## Calculated net spin moment per atom, work function and density of states near the Fermi level of films with (110) faces that contain silicon

The table below lists the net spin moment per atom, work function and density of states near the Fermi level of 9 films with (110) faces that contain silicon. All values were calculated with PBEsol in Quantum ESPRESSO.

\begin{tabular}{lrrrrr}
\hline
crystal & crystal structure & film & net moment per atom (μB) & work function (eV) & DOS within 0.2 eV of the Fermi level (states/eV per atom) \\
\hline
CdCoIrSi(110) & P4mm & 6.0 Å & 0.17 & 4.697 & 0.9 \\
MnCo2Si(110) & Heusler & 5.9 Å & 1.07 & 4.875 & 0.9 \\
FeCoSi(110) & – & 8 Å, Fe at the surface & 1.08 & 4.773 & 0.9 \\
CoCuSi(110) & – & 8 Å, Cu at the surface & 0.10 & 4.727 & 0.7 \\
Ti4Co5Si6(110) & – & 9 Å, Ti at the surface & 0.03 & 4.535 & 0.6 \\
CoSi(110) & CsCl type & 9.7 Å & 0.17 & 4.917 & 0.7 \\
Mn3Si(110) & Fm-3m & 7.9 Å & 0.86 & 4.851 & 1.1 \\
NiMoSi(110) & half-Heusler & 7.8 Å & 0.17 & 4.794 & 1.1 \\
HfCoSi(110) & half-Heusler & 4.0 Å & 0.00 & 3.570 & 0.9 \\
\hline
\end{tabular}

Among the crystals in the table, CoSi(110) has the largest work function (4.917 eV) and HfCoSi(110) has the smallest work function (3.570 eV). Looking down the table, one sees that the net spin moment per atom mostly follows the work function: crystals with a larger work function usually have a larger net spin moment per atom. The trend does not hold for CoSi(110) and FeCoSi(110). Although CoSi(110) has the larger work function of the two (4.917 eV against 4.773 eV), its net spin moment per atom is smaller than that of FeCoSi(110) (0.17 μB against 1.08 μB).